**Computed elastic constant C33, minimum direct gap and elastic constant C13 in a set of crystals that contain bismuth**

Listed here are 14 crystals that contain bismuth together with their elastic constant C33, minimum direct gap and elastic constant C13. The values were computed with PBE in GPAW. The mean atomic mass requires no calculation of the kind described here. It is fixed by the formula. The calculations do not establish that every one of these crystals can be produced. Some of them exist only on paper.

| crystal | structure | C33 (GPa) | minimum direct gap (eV) | mean atomic mass (u) | C13 (GPa) |
|---|---|---|---|---|---|
| Li3Bi | P6_3/mmc | 65.19 | 0.9 | 57.4 | 2.0 |
| Na3Li3Bi2 | P3m1 | 47.75 | 0.2 | 63.5 | 3.7 |
| K6BiAs | P4/mmm | 15.74 | 0.3 | 64.8 | 11.0 |
| K2Ca2BiAs | P4mm | 31.16 | 1.0 | 73.7 | 13.3 |
| SrMg2Bi2 | P-3m1 | 57.62 | 0.5 | 110.8 | 18.3 |
| BaLiBi | P-62m | 56.20 | 0.5 | 117.8 | 18.7 |
| CaMg2Bi2 | P-3m1 | 59.59 | 0.5 | 101.3 | 19.1 |
| Li3LaBiP | P3m1 | 93.44 | 0.9 | 66.6 | 21.3 |
| Li6BiAs | P4/mmm | 49.17 | 0.6 | 40.7 | 26.8 |
| Al4BiSb3 | P-4m2 | 70.96 | 0.8 | 85.3 | 33.2 |
| Al3BiSb2 | I-4m2 | 70.54 | 0.7 | 88.9 | 33.5 |
| LaTiBiO6 | P312 | 140.43 | 1.9 | 54.6 | 81.6 |
| Zr2Rh2BiSb | R3m | 203.66 | 1.4 | 119.8 | 91.2 |
| KHf2BiO6 | P4/mmm | 350.60 | 2.7 | 70.1 | 91.7 |

The elastic constant C33 ranges from 15.74 GPa for K6BiAs to 350.60 GPa for KHf2BiO6. In general, the elastic constant C13 is higher where the elastic constant C33 is higher. Against the tendency, Li3Bi shows a higher elastic constant C33 than Li6BiAs (65.19 GPa against 49.17 GPa) together with a lower elastic constant C13 (2.0 GPa against 26.8 GPa). The tendency is broken by Li3LaBiP and Al3BiSb2 as well. The elastic constant C33 is higher for Li3LaBiP (93.44 GPa) than for Al3BiSb2 (70.54 GPa), while the elastic constant C13 of Li3LaBiP (21.3 GPa) is lower than the elastic constant C13 of Al3BiSb2 (33.5 GPa). A mean elastic constant C33 of 32.02 GPa is found for the 3 crystals that contain arsenic, and one of 110.54 GPa for the others.